Crystals of space group Cm and their calculated band gaps

Calculations with PBEsol in Quantum ESPRESSO 7.5 yielded the band gaps of 12 crystals of space group Cm, which are listed below. These calculations were performed on structures relaxed earlier with PBE. The values of the mean atomic mass derive from the formula of each crystal, not from the calculations.

| crystal | mean atomic mass (u) | band gap (eV) |
|---|---|---|
| Si10GeSn | 39 | 0.377 |
| Al2CuAg | 56 | 0.000 |
| AlGa5PN5 | 40 | 0.000 |
| Cd7Te4Se2S | 106 | 0.237 |
| Al3SbAsP | 51 | 0.568 |
| Sc3InO6 | 35 | 3.310 |
| ZrTiPb2O6 | 65 | 2.779 |
| Al3GaB2As6 | 52 | 0.588 |
| Ga3SbAsP | 73 | 0.000 |
| ScAl3O6 | 22 | 4.273 |
| ScAlInN3 | 38 | 1.702 |
| TaNbAl2O8 | 38 | 3.693 |

Averaged over the 4 crystals that contain oxygen, the band gap is 3.514 eV, and over the others 0.434 eV. As a rule, though not without exceptions, crystals whose mean atomic mass is higher have a smaller band gap. Not all crystals follow this pattern. The mean atomic mass is higher for ZrTiPb2O6 (65 u) than for Si10GeSn (39 u), whereas the band gap of ZrTiPb2O6 (2.779 eV) is larger than that of Si10GeSn (0.377 eV).